# A look at density of states near the Fermi level, work function and surface energy in films with (110) faces

For 12 films with (110) faces, the density of states near the Fermi level, work function and surface energy shown below come from calculations with PBEsol, run in Quantum ESPRESSO.

```
crystal       crystal structure    film  DOS within 0.2 eV of the Fermi level (states/eV per atom)  work function (eV)  surface energy (J/m²)
YZnPt(110)                 I4mm   9.9 Å                                                      0.455                 3.6                  0.972
ScCd(110)             CsCl type  14.8 Å                                                      1.269                 3.9                  1.293
TiAg(110)                P4/nmm   4.1 Å                                                      1.279                 4.0                  1.746
AlCo2Pt(110)               Pmmm   8.5 Å                                                      1.325                 5.0                  1.790
AlNi(110)             CsCl type  18.2 Å                                                      0.454                 4.8                  1.830
AlPt(110)                 P2_13   3.4 Å                                                      0.597                 4.6                  1.875
CoNiSi2(110)             Pmc2_1   8.2 Å                                                      0.415                 4.5                  2.042
Ga2RhRu(110)            Heusler   4.2 Å                                                      1.269                 4.8                  2.066
HfTiSi4(110)               F222   8.5 Å                                                      0.592                 4.2                  2.381
NiRu3(110)                 Pmmm   8.6 Å                                                      1.292                 5.2                  2.578
IrRu(110)                P4/mmm   3.8 Å                                                      1.760                 5.4                  3.451
ZrC(110)              rock salt  11.6 Å                                                      0.361                 3.5                  3.526
```

Looking at density of states near the Fermi level alone, IrRu(110) leads with 1.760 states/eV per atom, and ZrC(110) trails with 0.361 states/eV per atom. Where the density of states near the Fermi level is higher, the work function is mostly larger too. ScCd(110) and AlNi(110) go against this tendency. ScCd(110) has the higher density of states near the Fermi level (1.269 states/eV per atom against 0.454 states/eV per atom), yet its work function is smaller than that of AlNi(110): 3.9 eV compared with 4.8 eV.